**Table of crystals of space group P3m1 that contain selenium: effective electron mass and lattice parameter a**

With LDA in GPAW, the effective electron mass and lattice parameter a were calculated for 8 crystals of space group P3m1 that contain selenium. The results are listed in the table.

```
crystal      electron mass (mₑ)  a (Å)
Mo2Te3Se                   0.45   3.41
Ga4TeSe2S                  0.11   3.77
Al2TeSe                    0.44   3.87
Zn8Te2Se3S3                0.12   3.93
Zn2TeSe                    0.09   4.07
Al4SeS3                    0.49   3.56
Mo2SeS3                    0.53   3.15
Sn3SeS5                    0.33   3.66
```

The lattice parameter a ranges from 3.15 Å for Mo2SeS3 to 4.07 Å for Zn2TeSe. The effective electron mass and the lattice parameter a tend to move in opposite directions. A larger effective electron mass is mostly found with a smaller lattice parameter a. One exception is Al2TeSe compared with Ga4TeSe2S: Al2TeSe has the larger effective electron mass of the two (0.44 mₑ against 0.11 mₑ), yet its lattice parameter a is larger (3.87 Å against 3.77 Å). A mean lattice parameter a of 3.81 Å is obtained for the 5 crystals that contain tellurium. The remaining crystals give 3.46 Å.